Results for crystals that contain chlorine: refractive index and effective hole mass

The table lists refractive index and effective hole mass for 12 crystals that contain chlorine, calculated with PBEsol in VASP.

```
crystal        structure  long-wavelength refractive index  hole mass (mₑ)
KIn2Cl3             Immm                              2.11            0.60
NaInBrCl            P4mm                              2.22            0.86
TlCl           CsCl type                              2.42            0.35
Na4MgCdCl8          P2/m                              1.70            1.53
Na3ClO             Pm-3m                              1.71            1.61
Tl2CdCl4          I4/mmm                              2.02            0.69
BaSrCl4           P4/mmm                              1.74            1.08
Na4TlBrCl4          R-3m                              1.75            4.16
Na3BrCl2           P-3m1                              1.64            1.15
CsRbPtCl6          F-43m                              1.81            2.91
SrICl       half-Heusler                              1.87            0.85
LiAgCl2             R-3m                              1.93            0.96
```

The effective hole mass ranges from 0.35 mₑ for TlCl to 4.16 mₑ for Na4TlBrCl4. In most cases a larger effective hole mass comes with a lower refractive index. Not every pair follows this. For Na4TlBrCl4 the effective hole mass is 4.16 mₑ, for Na3BrCl2 it is 1.15 mₑ, yet the refractive index of Na4TlBrCl4, at 1.75, is higher than the 1.64 of Na3BrCl2.